### Worked example: change in volume per atom and substitution energy of point defects in crystals that contain indium

Consider the 15 point defects in crystals that contain indium in the table below, whose change in volume per atom and substitution energy have been obtained from PBE calculations run in VASP.

```
crystal       crystal structure                                                                defect  change in volume (%)  substitution energy (eV)
Al2Ga2InSb5                 R3m                                            Sn-doped, cell of 40 atoms                −0.130                     0.721
Al2GaInSb4                   Pm                                            Hg-doped, cell of 32 atoms                 0.764                     0.798
KIn4                     I4/mmm                                            Hf-doped, cell of 25 atoms                −0.635                     2.189
InCu3O2                    R-3m                                            Pb-doped, cell of 24 atoms                −0.085                     0.448
AlInS3                      R3c                                            Ge-doped, cell of 30 atoms                −0.668                     1.241
In2BAs2P                  I-4m2                                            Fe-doped, cell of 30 atoms                 1.624                    −1.304
InAg3                Cu3Au type                                            Ge-doped, cell of 32 atoms                −0.319                     0.533
GaInAs2                   P-4m2                                            Se-doped, cell of 32 atoms                 1.179                    −0.014
Sc2AlGaIn2N6               Pmm2                                            Hg-doped, cell of 24 atoms                 1.253                     3.206
InN                    wurtzite                                            Mg-doped, cell of 36 atoms                −0.959                    −0.223
GaInP2                      R3m  Si-doped, +1.5% biaxial strain in the (0001) plane, cell of 28 atoms                 0.292                     1.560
InTe                  rock salt                                            Cl-doped, cell of 32 atoms                 0.509                    −0.595
Al3InO6                      R3                                            Si-doped, cell of 40 atoms                 0.404                     3.186
ZnAlInS4                    R3m                                            Sn-doped, cell of 28 atoms                 0.763                     0.845
YSc2InN4                  I-4m2                                            Pb-doped, cell of 32 atoms                 2.556                     6.521
```

The change in volume per atom is largest for Pb-doped YSc2InN4, at 2.556 %, and smallest for Mg-doped InN, at −0.959 %. The substitution energy does not follow the change in volume per atom in any obvious way here. The defects are neutral, and their energies refer to atoms exchanged with the pure elements.